## Calculated density, volume per atom and band gap of crystals of space group R-3 that contain sulfur

This table covers 9 crystals of space group R-3 that contain sulfur. Its columns give the density, volume per atom and band gap, computed with PBEsol using the unnamed plane-wave code.

```
crystal    density (g/cm³)  volume per atom (Å³)  band gap (eV)
MgGeS3                 3.4                 18.82           0.84
AlGaS3                 3.7                 17.51           1.62
Ba2SrRuS6              4.4                 24.91           0.00
GaInS3                 4.7                 19.90           0.47
NbAgS3                 5.0                 19.57           0.00
YCu3S3                 5.3                 16.84           1.17
TeSO6                  5.5                  9.59           1.38
InMo6S8                5.9                 17.91           0.00
Mo6SbS8                6.0                 17.71           0.00
```

Now compare the band gap with the volume per atom. Crystals whose band gap is larger mostly have a smaller volume per atom. This is a tendency, not a strict rule. GaInS3 and InMo6S8 break the pattern. The band gap of GaInS3 is larger: 0.47 eV against 0.00 eV. But its volume per atom is larger: 19.90 Å³ against 17.91 Å³. Here is another exception. MgGeS3 has the larger band gap, 0.84 eV against 0.00 eV for Mo6SbS8. Still, its volume per atom is larger: 18.82 Å³ against 17.71 Å³.

Keep in mind that PBEsol tends to give band gaps below the measured values.